The table covers 9 nitrogen vacancies. Its columns give the defect formation energy and maximum gap near the Fermi level. Every value comes from a calculation with PBE in CP2K.

```
crystal     crystal structure                                                               defect  defect formation energy (eV)  max. gap near the Fermi level (eV)
Si5GeN8                  R-3m                  N vacancy (next to 1 Ge and 3 Si), cell of 27 atoms                         4.037                               0.869
GaAlN2                   P3m1                  N vacancy (next to 1 Al and 3 Ga), cell of 31 atoms                         3.700                               1.849
ScGaN2                   R-3m  N vacancy, +1% biaxial strain in the (0001) plane, cell of 27 atoms                         3.231                               0.905
Ge3N4                    P31c                            N vacancy (site 4 of 4), cell of 27 atoms                         2.535                               1.244
Al2Ga3InN6                 Cm            N vacancy (next to 1 Al, 1 Ga and 2 In), cell of 35 atoms                         2.360                               2.206
SiGe5N8                  R-3m                           N vacancy (next to 4 Ge), cell of 27 atoms                         2.278                               0.520
Sc3In2N5                 C2/m                  N vacancy (next to 4 In and 2 Sc), cell of 29 atoms                         1.695                               0.599
GaIn5N6                  P3m1                            N vacancy (site 2 of 6), cell of 35 atoms                         1.293                               0.294
Al2GaIn3N6               P3m1                  N vacancy (next to 1 Ga and 3 In), cell of 35 atoms                         1.173                               0.441
```

The defect formation energy is highest for the N vacancy in Si5GeN8 and lowest for the N vacancy in Al2GaIn3N6. The values are 4.037 eV and 1.173 eV. The defect formation energy tends to follow the maximum gap near the Fermi level. It is mostly higher where the maximum gap near the Fermi level is larger.

Check the N vacancy in Al2Ga3InN6 and the N vacancy in Si5GeN8 for yourself. The N vacancy in Al2Ga3InN6 has the larger maximum gap near the Fermi level (2.206 eV, against 0.869 eV for the N vacancy in Si5GeN8), yet its defect formation energy (2.360 eV) is lower than that of the N vacancy in Si5GeN8 (4.037 eV). The crystals that contain indium number 4. They have a mean defect formation energy of 1.630 eV. For the rest it is 3.156 eV.

The defects are neutral. Their energies are for atoms exchanged with the pure elements.